We calculated the maximum gap near the Fermi level and maximum atomic spin moment for 7 point defects in crystals that contain calcium and collected the results in the table below. The method was r2SCAN, and the program was GPAW.

\begin{tabular}{lrrrr}
\hline
crystal & crystal structure & defect & max. gap near the Fermi level (eV) & max. spin moment of an atom (μB) \\
\hline
SrCaTi2O6 & I-42m & Ti vacancy, cell of 39 atoms & 2.02 & 0.30 \\
Ca2PbO4 & Pbam & Ca vacancy, cell of 27 atoms & 1.57 & 0.41 \\
CaSe & rock salt & As-doped, cell of 32 atoms & 2.10 & 0.23 \\
CaCu2O2 & I4\_1/amd & 25\% Co & 1.05 & 1.89 \\
CaH2 & Pnma & F interstitial, cell of 25 atoms & 1.94 & 0.06 \\
CaSeO4 & I4\_1/a & Se vacancy, cell of 23 atoms & 1.13 & 0.37 \\
CaCl2 & Pnnm & Cl interstitial, cell of 25 atoms & 4.23 & 0.27 \\
\hline
\end{tabular}

As a rule, a larger maximum atomic spin moment went along with a smaller maximum gap near the Fermi level in this table. The rule was a tendency, and it had exceptions. The trend did not hold for every pair. The Cl interstitial in CaCl2 had the larger maximum atomic spin moment (0.27 μB against 0.06 μB), yet its maximum gap near the Fermi level (4.23 eV) was larger than that of the F interstitial in CaH2 (1.94 eV). The 4 crystals that contain oxygen had a mean maximum atomic spin moment of 0.74 μB. For the other crystals the mean was 0.19 μB. The largest maximum atomic spin moment in the table belonged to CaCu2O2 with 25% Co, with 1.89 μB, and the smallest to the F interstitial in CaH2, with 0.06 μB.